## Phosphorus-doped crystals: maximum gap near the Fermi level and substitution energy

This table gives 10 phosphorus-doped crystals with their maximum gap near the Fermi level and substitution energy, calculated in VASP with PBEsol.

```
crystal    crystal structure                                                               defect  max. gap near the Fermi level (eV)  substitution energy (eV)
Si7Ge                    R3m                                            P-doped, cell of 32 atoms                                0.33                      0.10
Si2Ge                  P-3m1    P-doped, +1% biaxial strain in the (0001) plane, cell of 24 atoms                                0.21                      0.33
Zn2TeSe                   P2                                            P-doped, cell of 24 atoms                                0.38                      1.35
Al2TeSe                    –                                     P-doped, sheet, cell of 36 atoms                                1.27                      1.68
ZnSe                    Imm2  P-doped, −0.75% biaxial strain in the (110) plane, cell of 32 atoms                                1.24                      1.76
Sn2SeO3                 R-3m                                            P-doped, cell of 24 atoms                                0.89                      2.26
NbSi2BiO8              I-4m2                                            P-doped, cell of 36 atoms                                0.46                      6.51
Ba2LaNbO6               C2/m                                            P-doped, cell of 40 atoms                                1.40                      6.66
BN                  wurtzite                                            P-doped, cell of 48 atoms                                4.27                      6.68
Y2TaNbO8                  C2                                            P-doped, cell of 24 atoms                                0.89                      7.50
```

Crystals with a larger maximum gap near the Fermi level mostly have a higher substitution energy, with some exceptions. Compare P-doped Al2TeSe and P-doped NbSi2BiO8. P-doped Al2TeSe has a larger maximum gap near the Fermi level (1.27 eV vs 0.46 eV), but its substitution energy is lower: 1.68 eV vs 6.51 eV. A further exception is P-doped Ba2LaNbO6 versus P-doped Y2TaNbO8. Despite the larger maximum gap near the Fermi level of P-doped Ba2LaNbO6, 1.40 eV against 0.89 eV, its substitution energy is lower, 6.66 eV against 7.50 eV. The defect energies are for neutral defects, with atoms exchanged with the pure elements.